Summary of computed density of states near the Fermi level, mean nearest-neighbour distance and formation energy for crystals of space group C2/m

Calculations with LDA, carried out in SIESTA, gave the density of states near the Fermi level, mean nearest-neighbour distance and formation energy of 12 crystals of space group C2/m shown in the table.

| crystal | DOS within 0.2 eV of the Fermi level (states/eV per atom) | mean nearest-neighbour distance (Å) | formation energy (eV/atom) |
|---|---|---|---|
| ZnNiPt2 | 0.89 | 2.60 | -0.2932 |
| NbPt2Se6 | 0.61 | 2.53 | -0.4214 |
| Hg3Os4Si3 | 0.61 | 2.52 | 0.1026 |
| Ni3Sn2Bi2 | 0.46 | 2.60 | 0.0264 |
| NbW4 | 0.41 | 2.71 | -0.0552 |
| NbW6 | 0.38 | 2.71 | -0.0437 |
| TaNbN2 | 0.36 | 2.13 | -1.5881 |
| HfWSi4 | 0.28 | 2.62 | -0.4440 |
| Hf2CN | 0.22 | 2.25 | -1.8117 |
| Ag2SnPbS4 | 0.22 | 2.66 | -0.4296 |
| TaNbAl6 | 0.13 | 2.68 | -0.3911 |
| BaBiO3 | 0.09 | 2.26 | -2.2449 |

The formation energy was highest for Hg3Os4Si3 (0.1026 eV/atom) and lowest for BaBiO3 (-2.2449 eV/atom). In most cases, a higher density of states near the Fermi level was accompanied by a higher formation energy. The trend was broken by TaNbN2 and TaNbAl6: although the density of states near the Fermi level was higher for TaNbN2 (0.36 states/eV per atom) than for TaNbAl6 (0.13 states/eV per atom), the formation energy of TaNbN2 was lower, at -1.5881 eV/atom against -0.3911 eV/atom. An additional deviation was observed between NbPt2Se6 and NbW6. Compared with NbW6, NbPt2Se6 showed a higher density of states near the Fermi level (0.61 states/eV per atom against 0.38 states/eV per atom), while its formation energy was lower (-0.4214 eV/atom against -0.0437 eV/atom).